Computed values of maximum zone-centre phonon frequency without LO shift and lattice parameter a for crystals with the zinc-blende structure

The following table contains maximum zone-centre phonon frequency without LO shift and lattice parameter a for 7 crystals with the zinc-blende structure. The values were calculated with SevenNet 0.13.0 at the SevenNet-l3i5 level.

```
crystal  max. phonon at Γ, no LO shift (cm⁻¹)  a (Å)
GaAs                                   213.17   5.75
MgO                                    475.43   4.62
InBi                                   121.80   6.86
AlAs                                   317.99   5.73
HfN                                    390.61   4.91
InN                                    430.13   5.06
CdSe                                   161.52   6.21
```

The maximum zone-centre phonon frequency without LO shift is mostly lower where the lattice parameter a is larger. An exception is formed by InN and HfN: the lattice parameter a of InN (5.06 Å) is larger than that of HfN (4.91 Å), yet its maximum zone-centre phonon frequency without LO shift (430.13 cm⁻¹) is higher than that of HfN (390.61 cm⁻¹). Of all entries, the lattice parameter a is largest for InBi (6.86 Å) and smallest for MgO (4.62 Å).